# Defect formation energy and gap between filled and empty levels of selenium interstitials

For 9 selenium interstitials, defect formation energy and gap between filled and empty levels were calculated with PBEsol using VASP 6.6.1 and are tabulated below.

```
crystal,crystal structure,defect,defect formation energy (eV),gap between filled and empty levels (eV)
BaSe,rock salt,"Se interstitial, cell of 33 atoms",5.403,1.617
BeSe,zinc blende,"Se interstitial, cell of 55 atoms",4.187,1.736
MgZn5Te3Se3,P3m1,"Se interstitial, cell of 37 atoms",0.764,0.559
CaSe,rock salt,"Se interstitial, cell of 33 atoms",2.492,1.710
Na2SeO4,Fddd,"Se interstitial, cell of 29 atoms",2.302,2.409
VCu3Se4,P-43m,"Se interstitial, cell of 33 atoms",2.007,0.495
Ge4Te2SeS,Pm,"Se interstitial, −1.5% biaxial strain in the (010) plane, cell of 33 atoms",1.137,0.046
Cd10Se9S,Cm,"Se interstitial, cell of 41 atoms",1.519,0.272
Bi2SeO2,I4/mmm,"Se interstitial, cell of 26 atoms",2.308,0.690
```

In most cases a crystal with a higher defect formation energy also has a larger gap between filled and empty levels. The Se interstitial in BaSe is an exception: its defect formation energy is higher than that of the Se interstitial in Na2SeO4 (5.403 eV against 2.302 eV), yet its gap between filled and empty levels is smaller (1.617 eV against 2.409 eV). With defect formation energy values of 2.302 eV and 2.308 eV, the Se interstitial in Na2SeO4 and the Se interstitial in Bi2SeO2 are close, yet their gap between filled and empty levels differs clearly: 2.409 eV against 0.690 eV.